### Computed mean nearest-neighbour distance, Young's modulus, longitudinal speed of sound and Poisson's ratio for crystals of space group P4/mmm that contain sulfur

Table 1 lists the mean nearest-neighbour distance, Young's modulus, longitudinal speed of sound and Poisson's ratio of 9 crystals of space group P4/mmm that contain sulfur. I calculated all values with PBE in VASP 6.6.1.

```
crystal    mean nearest-neighbour distance (Å)  Young's modulus (GPa)  longitudinal speed of sound (km/s)  Poisson's ratio
K4SeS                                    3.276                     23                               3.798           0.2757
Cd2TeS                                   2.926                     69                               3.799           0.2972
YPbPS                                    2.906                    103                               4.541           0.2520
GeSnSeS                                  2.867                     81                               4.345           0.2532
CdSnSeS                                  2.851                     69                               3.971           0.2971
Cd2SeS                                   2.815                     79                               4.129           0.2988
Ca2ZnCdS4                                2.772                     90                               5.433           0.2632
CaZrSO2                                  2.334                    156                               7.258           0.2668
CaTiSO2                                  2.213                    180                               8.000           0.2477
```

At 8.000 km/s, the longitudinal speed of sound of CaTiSO2 is the highest in the table. The lowest longitudinal speed of sound, 3.798 km/s, belongs to K4SeS. I observe a general tendency for the longitudinal speed of sound to be higher in crystals whose Young's modulus is higher, with some exceptions. An exception is YPbPS: its Young's modulus of 103 GPa is higher than that of Ca2ZnCdS4 (90 GPa), but its longitudinal speed of sound is lower, 4.541 km/s compared with 5.433 km/s.